**Shear modulus and Poisson's ratio of crystals of four elements**

The values in the following table, the shear modulus and Poisson's ratio of 11 crystals of four elements, were obtained from PET-OMAD-S+D3(BJ) calculations in UPET 0.3.1.

\begin{tabular}{lrrr}
\hline
crystal & structure & shear modulus (GPa) & Poisson's ratio \\
\hline
YSc2Al2N5 & Cm & 141.44 & 0.22 \\
Sc3Al3In2N8 & Cm & 103.78 & 0.26 \\
Sc2AlIn2N5 & R3m & 118.26 & 0.27 \\
YGaIn4N6 & P-3m1 & 87.20 & 0.29 \\
Al4In3As4P3 & R3m & 32.44 & 0.30 \\
Cs4Pb4BrCl11 & Pm & 9.33 & 0.30 \\
AlAgSi2N4 & I-4 & 94.12 & 0.31 \\
ScAl2InN4 & P-42m & 70.85 & 0.32 \\
In6Sb2AsP3 & P31m & 22.71 & 0.33 \\
Mg2AlAgS4 & I-42m & 18.98 & 0.37 \\
Mg2Cd3Hg3S8 & P222 & 15.49 & 0.39 \\
\hline
\end{tabular}

At 0.39, the Poisson's ratio of Mg2Cd3Hg3S8 is the highest in the table. At the other end stands YSc2Al2N5, whose Poisson's ratio of 0.22 is the lowest. Crystals with a higher shear modulus tend to have a lower Poisson's ratio. In6Sb2AsP3 and Cs4Pb4BrCl11 provide a counterexample. The shear modulus of In6Sb2AsP3 is higher (22.71 GPa against 9.33 GPa), but the Poisson's ratio of In6Sb2AsP3 is higher (0.33 against 0.30). A mean Poisson's ratio of 0.28 belongs to the 6 crystals that contain nitrogen, and one of 0.34 to all the others.